Crystals of two elements: Fermi velocity and density of states near the Fermi level

For 11 crystals of two elements, Fermi velocity and density of states near the Fermi level were calculated with revPBE using Elk. The results are listed below. Crystal structures were relaxed beforehand with PBEsol. Mean atomic mass is taken from the formula and is not an output of the calculations.

```
crystal   structure  mean Fermi velocity (×10⁵ m/s)  DOS within 0.2 eV of the Fermi level (states/eV per atom)  mean atomic mass (u)
HfTi      CsCl type                            3.04                                                       2.15                   113
Re3Mo         P-6m2                            4.05                                                       1.01                   164
Re3Mo        I4/mmm                            7.05                                                       0.79                   164
TiAu         P4/nmm                            4.25                                                       0.52                   122
GaNi      CsCl type                            7.01                                                       0.43                    64
GaP         WC type                           10.57                                                       0.40                    50
Mg3Hg    Cu3Au type                           10.53                                                       0.39                    68
MoP         WC type                            6.30                                                       0.38                    63
MoGe        WC type                            4.11                                                       0.38                    84
AlSb           Cmcm                            8.40                                                       0.33                    74
LiAl          Fd-3m                            5.47                                                       0.17                    17
```

- The highest density of states near the Fermi level in the table belongs to HfTi at 2.15 states/eV per atom, the lowest to LiAl at 0.17 states/eV per atom.
- Density of states near the Fermi level and mean atomic mass tend to rise together: where density of states near the Fermi level is higher, mean atomic mass is usually higher.
- Compare GaP and AlSb: GaP has the higher density of states near the Fermi level (0.40 states/eV per atom, 0.33 states/eV per atom), yet its mean atomic mass of 50 u is lower than that of AlSb, 74 u.